### Crystals that contain gallium and their calculated c-axis phonon-limited resistivity at 300 K and electron–phonon coupling constant

For 7 crystals that contain gallium, the c-axis phonon-limited resistivity at 300 K and electron–phonon coupling constant were obtained from PBEsol calculations carried out in the unnamed plane-wave code, and the results are compiled below.

```
crystal              c-axis phonon-limited resistivity at 300 K (μΩ cm)  electron–phonon coupling λ
GaInP2 (R-3m)                                                        34                        1.36
Ti2Ga (P6_3/mmc)                                                     37                        0.66
SrGa3Pt (I4mm)                                                       24                        0.52
GaAg3 (P-3m1)                                                         6                        0.38
GaAg2Au (P-6m2)                                                       7                        0.29
CaGaN (P4/nmm)                                                       61                        0.26
Sc3Al3Ga2Pt (P-62m)                                                  21                        0.15
```

The largest electron–phonon coupling constant is found for GaInP2 (1.36), the smallest for Sc3Al3Ga2Pt (0.15). The c-axis phonon-limited resistivity at 300 K and the electron–phonon coupling constant of the listed crystals do not appear to be correlated in any clear way.